## Maximum atomic spin moment, density and mean nearest-neighbour distance for crystals that contain cobalt

The following maximum atomic spin moment, density and mean nearest-neighbour distance of 13 crystals that contain cobalt come from calculations I ran in VASP with PBEsol.

| crystal | max. spin moment of an atom (μB) | density (g/cm³) | mean nearest-neighbour distance (Å) |
|---|---|---|---|
| Fe2CoNiB4 (Pmc2_1) | 0.74 | 7.36 | 1.95 |
| FeCoO2 (P-3m1) | 3.62 | 6.55 | 2.09 |
| Fe3CoNi4B4 (Amm2) | 1.71 | 8.18 | 2.10 |
| Fe7Co (Im-3m) | 2.35 | 8.54 | 2.42 |
| CoCuW4 (R-3m) | 0.66 | 15.14 | 2.43 |
| FeCo6 (R-3) | 2.48 | 9.25 | 2.43 |
| Mn5Co4Ni (P4/mmm) | 3.16 | 8.40 | 2.44 |
| CoCu5 (P2/m) | 1.33 | 9.34 | 2.47 |
| FeCoPd (Pmm2) | 2.93 | 9.96 | 2.48 |
| CoNiPt (P4/nmm) | 1.75 | 14.31 | 2.49 |
| SrCaCo8Sn4 (I422) | 1.18 | 7.67 | 2.53 |
| CoPt (CsCl type) | 1.89 | 16.15 | 2.57 |
| Ti2Nb2CoRu3 (Fmmm) | 1.38 | 9.18 | 2.66 |

I see no clear relation between maximum atomic spin moment and density in this table. I find the largest value of maximum atomic spin moment for FeCoO2, 3.62 μB, and the smallest for CoCuW4, 0.66 μB.